# Calculated density of states near the Fermi level, surface energy, maximum atomic spin moment and work function for films with (110) faces

The table lists density of states near the Fermi level, surface energy, maximum atomic spin moment and work function for 9 films with (110) faces, all calculated at the r2SCAN level with VASP.

```
crystal         crystal structure    film  DOS within 0.2 eV of the Fermi level (states/eV per atom)  surface energy (J/m²)  max. spin moment of an atom (μB)  work function (eV)
TaAlCo2(110)              Heusler   6.2 Å                                                        0.6                    2.7                             1.067                4.57
VO2(110)                   rutile  12.8 Å                                                        0.3                    0.4                             1.297                5.74
TiAlAg2(110)               P4/mmm   8.4 Å                                                        0.6                    1.3                             1.369                4.27
Ta5CoMo4(110)              P4/mmm   6.8 Å                                                        0.9                    2.8                             1.654                4.75
Al5Fe3(110)                P4/mmm   4.1 Å                                                        0.5                    1.5                             2.470                4.42
GaFe(110)               CsCl type  10.2 Å                                                        0.6                    0.8                             2.834                4.66
Ba2FeBiO6(110)              Fm-3m  11.7 Å                                                        0.0                    0.8                             2.980                4.80
MnRhSb(110)          half-Heusler   8.5 Å                                                        0.6                    1.2                             4.190                4.41
MnPt(110)                  P4/mmm  10.1 Å                                                        0.5                    1.8                             4.275                4.54
```

Within this set, the maximum atomic spin moment cannot be read off from the density of states near the Fermi level. The maximum atomic spin moment ranges from 1.067 μB for TaAlCo2(110) to 4.275 μB for MnPt(110).